## Effective electron mass and lattice parameter a for crystals with the cubic perovskite structure

Calculations with TPSS in VASP 6.6.1 provided the effective electron mass and lattice parameter a for the 15 crystals with the cubic perovskite structure in the following table.

| crystal | electron mass (mₑ) | a (Å) |
|---|---|---|
| CsBaI3 | 0.4 | 6.82 |
| CsSrI3 | 0.3 | 6.50 |
| CsGeI3 | 0.1 | 6.01 |
| KPbF3 | 0.8 | 4.83 |
| BaZrO3 | 0.5 | 4.21 |
| SrZrO3 | 0.5 | 4.16 |
| PbZrO3 | 0.3 | 4.16 |
| LuYO3 | 0.5 | 4.14 |
| HfPbO3 | 0.3 | 4.13 |
| HfSnO3 | 0.2 | 4.12 |
| MgZrO3 | 0.2 | 4.10 |
| SrSnO3 | 0.2 | 4.09 |
| SnPbO3 | 0.2 | 4.09 |
| YAlO3 | 0.5 | 3.69 |
| YBO3 | 0.5 | 3.47 |

Of all entries, CsBaI3 has the largest lattice parameter a (6.82 Å) and YBO3 the smallest (3.47 Å). The lattice parameter a and the effective electron mass show no clear relation in this table. A close match in lattice parameter a does not mean a close match in effective electron mass: LuYO3 and SrSnO3 have 4.14 Å and 4.09 Å, but 0.5 mₑ and 0.2 mₑ.